Table of change in volume per atom and distance to the site's neighbours for point defects in crystals that contain tantalum

The data set covers 12 point defects in crystals that contain tantalum. For each of them the table gives the change in volume per atom and distance to the site's neighbours, calculated with PET-OMAD-S in UPET 0.3.1.

| crystal | crystal structure | defect | change in volume (%) | mean distance to neighbours (Å) |
|---|---|---|---|---|
| Ta2NbAl9 | Fmmm | V-doped, cell of 36 atoms | −0.8 | 2.77 |
| Ta2GaC | P6_3/mmc | Hg-doped, cell of 32 atoms | 1.1 | 2.99 |
| Ta2W2CN3 | P3m1 | P-doped, cell of 32 atoms | 2.8 | 2.32 |
| TaNbP2 | Cm | 16.7% Mo | −0.8 | 2.49 |
| Ta4NbN5 | P-6m2 | 5% C | 0.2 | 2.21 |
| TaPbS2 | P6_3/mmc | 12.5% Nb | 0.0 | 2.47 |
| TaNbSi4 | P2 | Hf-doped, cell of 36 atoms | 0.7 | 2.72 |
| Ti3Ta2Nb3C4 | P3m1 | 8.33% Cl | 1.7 | 2.33 |
| Ta2WSi6 | C222 | 16.7% Sn | 7.3 | 2.90 |
| Ta4AlC3 | P6_3/mmc | 12.5% Hg | 0.5 | 3.01 |
| ZrTa2C3 | P-3m1 | Sc-doped, cell of 24 atoms | 0.6 | 2.27 |
| TiTaMo4 | Amm2 | Hf-doped, cell of 36 atoms | 0.8 | 2.94 |

Knowing the change in volume per atom of a crystal in this table tells little about its distance to the site's neighbours. In this table Ta4AlC3 with 12.5% Hg reaches the largest distance to the site's neighbours, 3.01 Å, while Ta4NbN5 with 5% C has the smallest distance to the site's neighbours, 2.21 Å.